Elastic constant C44 and formation energy calculated for crystals that contain rhenium

The following table contains elastic constant C44 and formation energy for 15 crystals that contain rhenium. The values were calculated with the unnamed code at the PBE+D3(BJ) level.

| crystal | C44 (GPa) | formation energy (eV/atom) |
|---|---|---|
| Re2TeSe2S (P3m1) | 19 | -0.1005 |
| NbReS4 (P-6m2) | 16 | -0.8127 |
| ReTeS (P-6m2) | 26 | -0.0653 |
| Re2TeSe3 (P-3m1) | 24 | -0.0142 |
| ReWTeS3 (P3m1) | 18 | -0.5289 |
| Re2Se3S (P-3m1) | 22 | -0.1842 |
| ReSeS (P6_3mc) | 20 | -0.2641 |
| Re2SeS3 (P3m1) | 23 | -0.3317 |
| ReTeS (P6_3mc) | 21 | -0.1056 |
| ReSeS (R3m) | 10 | -0.2648 |
| ReW3Se8 (P-6m2) | 24 | -0.4400 |
| ReTeS (R3m) | 8 | -0.0971 |
| ReSeS (P3m1) | 22 | -0.2584 |
| ReMo3S8 (P-6m2) | 23 | -0.8584 |
| ReMoSe2S2 (P3m1) | 22 | -0.5481 |

No clear relation between the elastic constant C44 and the formation energy is apparent in this table. The formation energy ranges from -0.8584 eV/atom for ReMo3S8 to -0.0142 eV/atom for Re2TeSe3. Averaged over the 6 crystals that contain tellurium, the formation energy is -0.1519 eV/atom. For the other crystals the average is -0.4403 eV/atom.